## Films with (111) faces: calculated work function and density of states near the Fermi level

Using revPBE calculations run in GPAW, the work function and density of states near the Fermi level were determined for 10 films with (111) faces. The results are shown below. The geometries were taken from an earlier relaxation with PBEsol.

```
crystal,crystal structure,film,work function (eV),DOS within 0.2 eV of the Fermi level (states/eV per atom)
VPt3(111),Cu3Au type,8.9 Å,5.1,1.151
CoSi2(111),fluorite,15.3 Å,4.9,0.463
MnNi3(111),Cu3Au type,8.1 Å,4.7,1.164
CoCu3(111),Cu3Au type,8.2 Å,4.3,0.937
In3W(111),–,"9 Å, W at the surface",4.2,1.326
TaIn3(111),–,"9 Å, Ta at the surface",4.1,1.309
In3Ag(111),–,"9 Å, Ag at the surface",3.9,0.356
ScIn3(111),Cu3Au type,7.7 Å,3.9,0.673
AuSn2(111),fluorite,7.7 Å,3.8,0.475
Mg3Sc(111),Cu3Au type,5.2 Å,3.7,1.312
```

The work function and the density of states near the Fermi level do not appear to be related in any consistent way for these crystals. Of the crystals listed, In3W(111) has the highest density of states near the Fermi level (1.326 states/eV per atom), while the lowest density of states near the Fermi level belongs to In3Ag(111) (0.356 states/eV per atom).